Calculated lattice parameter c, minimum direct gap and formation energy of crystals of space group I4mm that contain oxygen

Listed are 9 crystals of space group I4mm that contain oxygen together with their lattice parameter c, minimum direct gap and formation energy. The values were calculated in VASP with r2SCAN+rVV10.

```
crystal   c (Å)  minimum direct gap (eV)  formation energy (eV/atom)
WSnO5      9.26                     2.88                     −1.8619
SnPb3O4    9.86                     2.12                     −1.4132
LaAlPbO4  12.58                     2.77                     −2.9565
ZrWO5      9.67                     1.82                     −2.7277
BaLaAlO4  12.78                     3.20                     −3.4698
SrLaAlO4  12.48                     3.69                     −3.5712
HfWO5      9.57                     1.95                     −2.7789
TiWO5      9.18                     1.09                     −2.5691
CaLaAlO4  12.30                     3.85                     −3.5976
```

For most pairs of crystals in the table, the one with the larger minimum direct gap has the lower formation energy. The tendency does not hold for WSnO5 and HfWO5. With a minimum direct gap of 2.88 eV, WSnO5 exceeds HfWO5 (1.95 eV) in this respect, but its formation energy of −1.8619 eV/atom is higher than that of HfWO5, which is −2.7789 eV/atom. Going down the group in the series CaLaAlO4 3.85 eV, SrLaAlO4 3.69 eV, BaLaAlO4 3.20 eV, the minimum direct gap falls at each step.